**Refractive indices at 589 nm with excitons across crystals that contain oxygen**

Below are calculated values of the refractive indices at 589 nm with excitons for 17 crystals that contain oxygen. The method throughout was HSE06+BSE, run in VASP. Before these calculations, all structures were relaxed with r2SCAN. The mean atomic mass given in the table is simply taken from the formula of each crystal.

```
crystal           mean atomic mass (u)  refractive index at 589 nm, with excitons
KAlO2 (P4_12_12)                    25                                       1.71
MgAl2O4 (spinel)                    20                                       1.78
Si3GeO8 (Cmmm)                      24                                       1.82
CaMgO2 (Pmmn)                       24                                       1.90
SnSiO4 (P2_1/c)                     35                                       1.94
ZnO2 (Pa-3)                         32                                       1.94
BaMoO4 (I4_1/a)                     50                                       1.95
LiYO2 (P6_3/mmc)                    32                                       1.99
Mg2ZnCdO4 (R-3m)                    36                                       2.04
Ba2ZrO4 (I4/mmm)                    61                                       2.11
LaAlO3 (R-3c)                       43                                       2.15
HfO2 (rutile)                       70                                       2.18
LaInO3 (R-3c)                       60                                       2.19
KTaO3 (Cmmm)                        54                                       2.23
ZrO2 (Pbcn)                         41                                       2.25
ZrHfO4 (Pmmn)                       56                                       2.31
CaTi2PbO6 (Pmm2)                    44                                       2.32
```

- Where the mean atomic mass is higher, the refractive index at 589 nm with excitons is mostly higher as well, though not in every case.
- It does not hold for Ba2ZrO4 against ZrO2: mean atomic mass 61 u against 41 u, but refractive index at 589 nm with excitons 2.11 against 2.25, so the refractive index at 589 nm with excitons of Ba2ZrO4 is lower.
- Likewise for HfO2 and CaTi2PbO6, where HfO2 has the higher mean atomic mass of the two at 70 u (against 44 u for CaTi2PbO6) but a refractive index at 589 nm with excitons of 2.18, which is lower than the 2.32 found for CaTi2PbO6.
- Of the crystals listed, CaTi2PbO6 has the highest refractive index at 589 nm with excitons, at 2.32, whilst KAlO2 has the lowest, at 1.71.
- Splitting the table, the 3 crystals that contain zirconium average 2.22 in refractive index at 589 nm with excitons, and the rest average 2.01.